Crystals that contain titanium: calculated maximum atomic spin moments

This screening covered 7 crystals that contain titanium. Their maximum atomic spin moments were computed with rVV10 in VASP and are collected in the table. The crystal structures used here had been relaxed beforehand with PBEsol. Keep in mind that the mean atomic mass is taken from the formula and is not an output of the calculations.

```
crystal,structure,max. spin moment of an atom (μB),mean atomic mass (u)
Ti3Cr2N5,C2/m,2.11,31.8
Sr2TiFeO6,P4/mmm,2.69,37.5
HfTi2CrN4,Pmmm,1.97,47.8
TiFe2,P6_3/mmc,0.87,53.2
TiCo,P-3m1,1.76,53.4
TiCo2,P6_3/mmc,0.53,55.2
TiCu2Au,P4/mmm,0.35,93.0
```

At the two ends of the maximum atomic spin moment range stand Sr2TiFeO6, at the top with 2.69 μB, and TiCu2Au, at the bottom with 0.35 μB. On the whole, the larger the maximum atomic spin moment, the lower the mean atomic mass. Compare Sr2TiFeO6 and Ti3Cr2N5. The maximum atomic spin moment of Sr2TiFeO6 (2.69 μB) is larger than that of Ti3Cr2N5 (2.11 μB), but the mean atomic mass of Sr2TiFeO6 (37.5 u) is higher than that of Ti3Cr2N5 (31.8 u).